Below are 15 crystals that contain oxygen with their band gaps, as calculated in GPAW with WC. The crystal structures had been relaxed with PBE before these calculations. The mean atomic mass is not a calculated result. It follows directly from the formula.

```
crystal,structure,mean atomic mass (u),band gap (eV)
Ba2TaBiO6,P4/mmm,76.06,0.0
GaIn3O6,Cm,51.02,0.9
Ca4BiSbO,I4mm,72.44,0.9
LiCuO,I4/mmm,28.83,1.4
TiO2,rutile,26.62,1.7
Ba2HfTiO6,P4/mmm,59.70,1.7
SiGe3O8,Imm2,31.16,1.8
ZnBeO2,P3m1,26.60,2.0
ZrTiPb2O6,I4mm,64.95,2.2
Si3SnO8,C2/m,27.58,3.0
Ba2ZrHfO6,P4/mmm,64.04,3.2
HfSi3O8,C2/m,32.56,3.3
SrZrO3,Cmcm,45.37,3.5
HfO2,P4_2/nmc,70.16,4.6
HfSiO4,Pmc2_1,45.10,4.9
```

HfSiO4 comes out with the largest band gap, at 4.9 eV, while Ba2TaBiO6 has the smallest band gap, at 0.0 eV. Sorting by mean atomic mass does not bring the band gap into any recognisable order. If we split the table, the 5 crystals that contain hafnium average 3.5 eV in band gap, and the remaining ones 1.7 eV. Keep in mind that WC tends to give band gaps smaller than the measured values.